Single layers that contain tellurium: calculated work function and density of states near the Fermi level

The values of work function and density of states near the Fermi level below were calculated, not measured. They cover 6 single layers that contain tellurium and were obtained with WC in GPAW 26.7.0. Before these calculations, the structures had been relaxed with r2SCAN.

| crystal | work function (eV) | DOS within 0.2 eV of the Fermi level (states/eV per atom) |
|---|---|---|
| Hf2PTe2 | 4.924 | 0.330 |
| V2PTe2 | 4.600 | 0.654 |
| Cr2PTe2 | 4.850 | 0.596 |
| NbWTe4 | 5.043 | 0.696 |
| Ti2PTe2 | 5.003 | 0.457 |
| In2GeTe4 | 5.018 | 0.229 |

Knowing the work function of a crystal here says little about its density of states near the Fermi level. For the work function, V2PTe2 marks the low end of the table and NbWTe4 the high end.